Listed here are the effective hole mass, birefringence, static permittivity and refractive index of 9 crystals that contain oxygen, each value calculated with r2SCAN+D3(BJ)-ATM in the unnamed code.

| crystal | structure | hole mass (mₑ) | birefringence, extraordinary less ordinary index | static relative permittivity | long-wavelength refractive index |
|---|---|---|---|---|---|
| CaAlAsO | P6_3mc | 0.35 | -0.3764 | 11 | 2.41 |
| KBrO3 | R3m | 1.39 | -0.1348 | 6 | 1.68 |
| SiGeSn2O8 | I-4m2 | 2.72 | 0.0559 | 14 | 1.95 |
| HfZn2SiO6 | R3 | 3.01 | -0.0320 | 25 | 2.03 |
| ZnCdC2O6 | R-3 | 1.72 | -0.2238 | 9 | 1.79 |
| CaGaAsO | P6_3mc | 0.24 | -0.5662 | 13 | 2.62 |
| Zn2SiSnO6 | R3 | 2.44 | -0.0333 | 17 | 2.01 |
| CaZnC2O6 | R-3 | 2.26 | -0.2002 | 9 | 1.71 |
| Zn4SiSnO8 | F-43m | 2.38 | 0.0000 | 14 | 2.02 |

Of the crystals listed, HfZn2SiO6 has the largest effective hole mass (3.01 mₑ) and CaGaAsO the smallest effective hole mass (0.24 mₑ). As a rule, the birefringence and the effective hole mass rise together in this table, though not in every case. One deviation concerns KBrO3 and ZnCdC2O6: with -0.1348 against -0.2238, KBrO3 has the higher birefringence, yet its effective hole mass, 1.39 mₑ, is smaller than the 1.72 mₑ of ZnCdC2O6. I split the table into the 4 crystals that contain silicon and the others. The mean effective hole mass is 2.64 mₑ for the first group and 1.19 mₑ for the second.